### Crystals that contain sulfur: mean nearest-neighbour distance and minimum direct gap

Calculations with r2SCAN in the unnamed code gave the mean nearest-neighbour distance and minimum direct gap of 10 crystals that contain sulfur. The table shows the results.

```
crystal,mean nearest-neighbour distance (Å),minimum direct gap (eV)
Sr2Li2SeSF2 (P4mm),2.4778,3.890
Li3PS4 (Pmn2_1),2.1813,3.171
Li2GaInS4 (I-4),2.3461,3.099
Mg2ZnCdS4 (Pm),2.4047,2.811
KAuS (Cmcm),2.6183,2.640
Ba3SeS2 (P-3m1),3.2375,2.615
CdCu2SiSeS3 (Cm),2.2527,1.243
ZnCu2SiSe2S2 (C2),2.2484,1.238
Ga2S3 (R-3),2.4177,1.164
Pb2SeS (R-3m),3.0279,0.665
```

Sr2Li2SeSF2 has the largest minimum direct gap in the table, 3.890 eV. Pb2SeS has the smallest, 0.665 eV. Knowing the minimum direct gap of a crystal here says little about its mean nearest-neighbour distance. With 2.640 eV and 2.615 eV, KAuS and Ba3SeS2 hardly differ in minimum direct gap. In mean nearest-neighbour distance they clearly do, with 2.6183 Å and 3.2375 Å. Crystals that contain lithium number 3. On average their minimum direct gap is 3.387 eV, against 1.768 eV for the others.

The calculations say nothing about whether these crystals can be made. Some of them exist only on paper.